## Computed formation energy and mean nearest-neighbour distance of selected crystals that contain selenium

Calculations with WC in SIESTA provided the formation energy and mean nearest-neighbour distance of the 11 crystals that contain selenium in the table. Mean atomic masses were computed from the formula of each crystal and are not results of the calculations. Synthesizability is not addressed by calculations of this type, and some of these crystals are hypothetical.

| crystal | formation energy (eV/atom) | mean atomic mass (u) | mean nearest-neighbour distance (Å) |
|---|---|---|---|
| LiSbSeO (R3m) | -0.944 | 55.92 | 2.503 |
| NbSeO (Cmmm) | -1.582 | 62.63 | 2.228 |
| Co3Ge2Se2 (R-3m) | -0.070 | 68.57 | 2.374 |
| ZnHgSeS (P3m1) | -0.441 | 94.25 | 2.431 |
| Zn5HgTe3Se3 (P3m1) | -0.352 | 95.60 | 2.552 |
| ZnPbSeS (R3m) | -0.488 | 95.90 | 2.513 |
| HgAsSe2 (R-3m) | -0.124 | 108.36 | 2.808 |
| ZnHgTeSe (P3m1) | -0.297 | 118.14 | 2.565 |
| MgHg2TeSe2 (Immm) | -0.497 | 118.50 | 2.828 |
| Pb3SeS2 (P-3m1) | -0.667 | 127.45 | 2.993 |
| Hg3Te2Se (C222) | -0.183 | 155.99 | 2.753 |

With some exceptions, the crystals with a larger mean nearest-neighbour distance are also those with a higher mean atomic mass. An exception is LiSbSeO: its mean nearest-neighbour distance is larger than that of Co3Ge2Se2 (2.503 Å against 2.374 Å), yet its mean atomic mass is lower (55.92 u against 68.57 u).